Calculations with HSE06@PBE in GPAW 26.7.0 gave the minimum direct gaps of 7 crystals of space group R-3. The table shows the results. The crystal structures had been relaxed with PBE before these calculations. Unlike the other columns, the mean atomic mass is not computed. It is fixed by the formula.

| crystal | mean atomic mass (u) | minimum direct gap (eV) |
|---|---|---|
| ZnPbCl6 | 60.66 | 1.6 |
| HfSn3O8 | 55.22 | 3.4 |
| ZnSnCl6 | 49.60 | 2.8 |
| ZnGeCl6 | 43.84 | 2.4 |
| ZnSiCl6 | 38.27 | 3.4 |
| ZnGeO3 | 37.20 | 4.1 |
| Al3InO6 | 29.18 | 5.3 |

There is an inverse trend between the minimum direct gap and the mean atomic mass. Crystals with a larger minimum direct gap mostly show a lower mean atomic mass. HfSn3O8 and ZnGeCl6 break the pattern. The minimum direct gap is 3.4 eV for HfSn3O8 and 2.4 eV for ZnGeCl6. The mean atomic mass is 55.22 u for HfSn3O8 and 43.84 u for ZnGeCl6, so that of HfSn3O8 is higher. Along ZnSiCl6 3.4 eV, ZnGeCl6 2.4 eV, ZnSnCl6 2.8 eV, ZnPbCl6 1.6 eV, only one element is replaced, each time by the next one down its group. The minimum direct gap changes direction along the way.